Calculated minimum optical phonon frequency and Young's modulus for a set of crystals of three elements

Here are the calculated minimum optical phonon frequency and Young's modulus for 6 crystals of three elements, obtained with PET-OMat-S in UPET 0.3.1.

```
crystal,min. optical phonon at Γ (cm⁻¹),Young's modulus (GPa)
MgMnTe2 (P3m1),20.6,31
TiNi2Cu (R3m),73.7,111
Mn2Fe5Ni (Amm2),128.1,171
HgCdTe2 (R3m),24.1,36
VMoN2 (Imm2),287.6,523
GeSn2Pb (I2_12_12_1),26.5,45
```

Every crystal has the same place in the order by Young's modulus as in the order by minimum optical phonon frequency. VMoN2 has the highest Young's modulus in the table (523 GPa). The lowest Young's modulus belongs to MgMnTe2 (31 GPa).